The following table gives calculated minimum direct gaps for 6 crystals that contain sulfur. The calculations used G0W0@LDA and were carried out in ABINIT. Before these calculations, all structures had been relaxed with r2SCAN+D3(BJ). The mean atomic mass is listed for reference only. It is taken from the formula and was not calculated.

| crystal | mean atomic mass (u) | minimum direct gap (eV) |
|---|---|---|
| Mo2TeS3 (P3m1) | 69 | 1.3 |
| HfSnSe3S (P3m1) | 94 | 1.6 |
| MoS2 (P6_3/mmc) | 53 | 2.1 |
| WS2 (P6_3/mmc) | 83 | 2.3 |
| SnS2 (CdI2 type) | 61 | 2.8 |
| HfS2 (CdI2 type) | 81 | 2.9 |

The minimum direct gap spans a range from 1.3 eV for Mo2TeS3 up to 2.9 eV for HfS2. In this table, minimum direct gap and mean atomic mass show no clear relation to each other.